# Crystals that contain gallium: elastic constant C13, elastic constant C12 and Young's modulus

Here are 11 crystals that contain gallium with their elastic constant C13, elastic constant C12 and Young's modulus. The values come from PBE calculations run in VASP 6.6.1.

<table>
<tr><th>crystal</th><th>structure</th><th>C13 (GPa)</th><th>C12 (GPa)</th><th>Young's modulus (GPa)</th></tr>
<tr><td>YGaN2</td><td>P4/mmm</td><td>97.09</td><td>55.5</td><td>243.5</td></tr>
<tr><td>ScGaN2</td><td>R-3m</td><td>89.93</td><td>127.2</td><td>236.1</td></tr>
<tr><td>ScGa3O6</td><td>R3</td><td>110.21</td><td>155.7</td><td>205.8</td></tr>
<tr><td>AlGaIn2N4</td><td>P3m1</td><td>84.40</td><td>96.1</td><td>182.0</td></tr>
<tr><td>Ga2AsN</td><td>P-4m2</td><td>70.87</td><td>72.7</td><td>116.3</td></tr>
<tr><td>AlGa2In2P5</td><td>R3m</td><td>34.81</td><td>41.6</td><td>100.4</td></tr>
<tr><td>Al2GaAs3</td><td>P3m1</td><td>31.07</td><td>38.9</td><td>99.9</td></tr>
<tr><td>GaAlAs2</td><td>P-4m2</td><td>45.25</td><td>22.2</td><td>99.8</td></tr>
<tr><td>Ga2In3P5</td><td>I-4m2</td><td>49.00</td><td>25.1</td><td>93.8</td></tr>
<tr><td>Ga2In3AsP4</td><td>R3m</td><td>31.82</td><td>37.7</td><td>88.7</td></tr>
<tr><td>GaPO4</td><td>I-4</td><td>22.61</td><td>−7.7</td><td>47.5</td></tr>
</table>

The Young's modulus ranges from 47.5 GPa for GaPO4 up to 243.5 GPa for YGaN2. As a rule, a higher Young's modulus goes along with a higher elastic constant C13 in this table, though it doesn't hold for every pair. It doesn't hold for AlGa2In2P5 and Ga2In3P5. With 100.4 GPa against 93.8 GPa, AlGa2In2P5 has the higher Young's modulus of the two, yet its elastic constant C13 (34.81 GPa) is lower than that of Ga2In3P5 (49.00 GPa). Split the table by whether the crystals contain nitrogen: the 4 that do average 194.5 GPa in Young's modulus, the others 105.1 GPa.